# Change in volume per atom, distance to the site's neighbours and density of states near the Fermi level for a set of point defects in crystals that contain chromium

In this exercise we work with 9 point defects in crystals that contain chromium, whose change in volume per atom, distance to the site's neighbours and density of states near the Fermi level were computed at the PBEsol level in the unnamed plane-wave code.

| crystal | crystal structure | defect | change in volume (%) | mean distance to neighbours (Å) | DOS within 0.4 eV of the Fermi level (states/eV per atom) |
|---|---|---|---|---|---|
| Cr3Rh | Pm-3n | Pt-doped, cell of 32 atoms | 0.382 | 2.5840 | 1.41 |
| TaCr2 | cubic Laves | Mo-doped, cell of 24 atoms | 1.536 | 2.4887 | 1.06 |
| Cr3Si | Pm-3n | Sn-doped, cell of 32 atoms | 2.995 | 2.6870 | 0.74 |
| Nb2Cr2CN | P4mm | Cl-doped, cell of 24 atoms | 3.977 | 2.3528 | 0.53 |
| NbCrW2N4 | P3m1 | 12.5% S | 4.870 | 2.3998 | 0.52 |
| ThCr2B6 | Immm | 16.7% F | 8.670 | 2.1186 | 0.48 |
| CrMoCN | P-6m2 | Si-doped, cell of 32 atoms | 3.214 | 2.2617 | 0.43 |
| Ti2CrN3 | Immm | 25% Bi | 14.194 | 2.3357 | 0.41 |
| Cr2CuS4 | spinel | Pt-doped, cell of 28 atoms | 0.875 | 2.3815 | 0.35 |

- Distance to the site's neighbours and density of states near the Fermi level tend to move together here, a larger distance to the site's neighbours mostly coming with a higher density of states near the Fermi level.
- Against the tendency, Pt-doped Cr2CuS4 combines a larger distance to the site's neighbours than ThCr2B6 with 16.7% F (2.3815 Å against 2.1186 Å) with a density of states near the Fermi level that is lower (0.35 states/eV per atom against 0.48 states/eV per atom).
- The distance to the site's neighbours ranges from 2.1186 Å for ThCr2B6 with 16.7% F up to 2.6870 Å for Sn-doped Cr3Si.